### Table of density and band gap for crystals of two elements

The table lists the density and band gap of 8 crystals of two elements, calculated with PBE+D2 in ABINIT 10.8.3.

```json
[
  {"crystal": "Li2S (antifluorite)", "density (g/cm³)": 1.65, "band gap (eV)": 3.394},
  {"crystal": "BeSe (wurtzite)", "density (g/cm³)": 4.28, "band gap (eV)": 3.263},
  {"crystal": "CaS (rock salt)", "density (g/cm³)": 2.62, "band gap (eV)": 2.346},
  {"crystal": "BeTe (wurtzite)", "density (g/cm³)": 5.11, "band gap (eV)": 2.185},
  {"crystal": "Rb2Te (antifluorite)", "density (g/cm³)": 3.29, "band gap (eV)": 1.978},
  {"crystal": "Rb2Se (antifluorite)", "density (g/cm³)": 3.26, "band gap (eV)": 1.877},
  {"crystal": "InSe (P6_3/mmc)", "density (g/cm³)": 5.65, "band gap (eV)": 0.722},
  {"crystal": "InTe (P6_3/mmc)", "density (g/cm³)": 5.86, "band gap (eV)": 0.293}
]
```

Density and band gap tend to run opposite ways: a higher density mostly means a smaller band gap. BeSe is an exception: its density is higher than that of Rb2Se (4.28 g/cm³ against 3.26 g/cm³), yet its band gap is larger (3.263 eV against 1.877 eV). InTe has the highest density in the table (5.86 g/cm³), Li2S the lowest density (1.65 g/cm³).